Longitudinal speed of sound, minimum direct gap and volume per atom of crystals that contain aluminium

We calculated the longitudinal speed of sound, minimum direct gap and volume per atom of 8 crystals that contain aluminium with LDA, using VASP, and the results are collected in the following table.

```
crystal      structure  longitudinal speed of sound (km/s)  minimum direct gap (eV)  volume per atom (Å³)
Al4Sb2AsP          I-4                               5.496                    1.114                24.727
Al6Sb2As3P        Pmm2                               5.586                    0.755                24.027
Al2In2SbAs3         Pm                               4.582                    0.381                26.210
Y2Al3GaN6         P3m1                               8.184                    1.134                10.252
YAlIn2N4          P2/m                               6.800                    0.967                11.807
Al3Ga3As5P        P3m1                               5.575                    1.033                21.884
Sc2AlN3          P-3m1                              10.245                    1.664                10.003
AlAs              Pa-3                               5.713                    0.354                20.570
```

The longitudinal speed of sound ranges from 4.582 km/s for Al2In2SbAs3 to 10.245 km/s for Sc2AlN3. For most of the crystals, a larger volume per atom goes together with a lower longitudinal speed of sound. Not all crystals follow this pattern. The volume per atom is larger for Al6Sb2As3P (24.027 Å³) than for Al3Ga3As5P (21.884 Å³), whereas the longitudinal speed of sound of Al6Sb2As3P (5.586 km/s) is higher than that of Al3Ga3As5P (5.575 km/s). For the 3 crystals that contain nitrogen, the mean longitudinal speed of sound amounts to 8.410 km/s. The remaining crystals average 5.390 km/s.

The present calculations give no indication of whether every crystal considered can be synthesised. Some exist only as hypothetical structures.